Listed below are the layer spacing, energy above the bulk, mean nearest-neighbour distance and minimum direct gap of 8 sheets that contain selenium. All values were calculated at the r2SCAN+D3(BJ) level, with VASP used throughout.

| crystal | form | layer spacing (Å) | energy above the bulk (J/m²) | mean nearest-neighbour distance (Å) | minimum direct gap (eV) |
|---|---|---|---|---|---|
| AlSe | 5 layers | 5.583 | 0.2 | 2.4481 | 2.57 |
| W2MoSe2S4 | 2 layers | 6.339 | 0.5 | 2.4274 | 1.74 |
| GaIn5Se4S2 | 2 layers | 8.346 | 0.3 | 2.5504 | 1.58 |
| WMo3Se7S | 2 layers | 6.500 | 0.5 | 2.4944 | 1.50 |
| Mo3TeSe5 | 2 layers | 6.662 | 0.4 | 2.5461 | 1.25 |
| HfPt3Se5S3 | 2 layers | 5.736 | 0.4 | 2.4602 | 0.99 |
| BiSb5Te7Se2 | 2 layers | 10.312 | 0.3 | 2.9583 | 0.59 |
| ScSbTe2Se | 2 layers | 10.042 | 0.4 | 2.8531 | 0.54 |

- Among the crystals listed, the minimum direct gap is largest for AlSe, at 2.57 eV, and smallest for ScSbTe2Se, at 0.54 eV.
- Crystals with a larger mean nearest-neighbour distance tend to have a smaller minimum direct gap.
- Not every pair fits. For GaIn5Se4S2 the mean nearest-neighbour distance is 2.5504 Å and the minimum direct gap is 1.58 eV. For HfPt3Se5S3 they are 2.4602 Å and 0.99 eV. The minimum direct gap of GaIn5Se4S2 is larger, although its mean nearest-neighbour distance is larger.
- A mean minimum direct gap of 0.79 eV is obtained for the 3 crystals that contain tellurium, compared with 1.68 eV for the rest.
- The mean nearest-neighbour distance of AlSe, 2.4481 Å, is close to that of HfPt3Se5S3, 2.4602 Å. The minimum direct gap, however, is 2.57 eV for AlSe and 0.99 eV for HfPt3Se5S3.